VASP was used to calculate outward shift of the neighbours, maximum shift of a host atom, defect formation energy and density of states near the Fermi level at the r2SCAN level for 6 point defects in crystals that contain carbon, and the table reports the values obtained.

```
crystal,crystal structure,defect,mean outward shift of neighbours (Å),max. shift of a host atom (Å),defect formation energy (eV),DOS within 0.4 eV of the Fermi level (states/eV per atom)
TiTa2NbC4,R3m,"Ti-on-Ta antisite (site 2 of 2), cell of 32 atoms",-0.013,0.016,-1.037,0.31
Sr2Sc2As2C,P-6m2,"C vacancy, cell of 27 atoms",0.289,0.289,0.100,0.40
Ti8C5,R-3m,"Ti vacancy (4-fold site), cell of 25 atoms",0.079,0.112,6.184,0.56
Hf2CN,P2/m,"Hf vacancy (site 1 of 4), cell of 23 atoms",0.106,0.128,5.101,0.13
Hf4CN3,Cmmm,"C vacancy, cell of 31 atoms",0.044,0.051,2.670,0.27
Ti2NbCN2,P3m1,"C vacancy, cell of 23 atoms",0.055,0.075,1.277,0.42
```

In this table, outward shift of the neighbours and maximum shift of a host atom give identical orderings of the crystals. Of the crystals in the table, 3 contain titanium. Their mean outward shift of the neighbours is 0.040 Å, compared with 0.146 Å for the others.

The energies listed are those of neutral defects, where atoms are exchanged with the pure elements.